GPAW 26.7.0 was used with HSE06@PBE to calculate the minimum direct gaps of the 18 crystals of space group P3m1 tabulated below. All structures were relaxed with PBEsol in an earlier step, and were not relaxed again for these calculations. The mean atomic mass is not a calculated result. It follows directly from the chemical formula.

| crystal | mean atomic mass (u) | minimum direct gap (eV) |
|---|---|---|
| Mg4HfGeO8 | 34 | 5.240 |
| B2AsP | 32 | 3.264 |
| YAlGa2N4 | 39 | 3.259 |
| Li3Ag3BrCl5 | 50 | 2.850 |
| MgZn5O6 | 37 | 2.808 |
| LiAlS2 | 25 | 2.627 |
| NaAg2IBr2 | 88 | 2.502 |
| Be2Cd2TeSe3 | 76 | 2.027 |
| Mg6TeSeS4 | 40 | 1.982 |
| Si4PbC5 | 38 | 1.973 |
| YGa7P8 | 52 | 1.923 |
| Mg2Zn3CdO6 | 38 | 1.849 |
| AlGa5In2P8 | 53 | 1.488 |
| Zn2TeSe | 84 | 1.362 |
| Zn2AsI | 83 | 1.184 |
| MgCd5Te3Se3 | 101 | 1.043 |
| AlGaSbAs | 73 | 0.886 |
| GePb2Te2S | 129 | 0.838 |

There is a broad tendency for a higher mean atomic mass to go with a smaller minimum direct gap. NaAg2IBr2 and Mg2Zn3CdO6 go against this tendency. The mean atomic mass of NaAg2IBr2 is higher (88 u compared with 38 u), but its minimum direct gap, at 2.502 eV, is larger than the 1.849 eV of Mg2Zn3CdO6.

Whether each of these crystals can be made is not shown by the calculations, and some of them exist only on paper.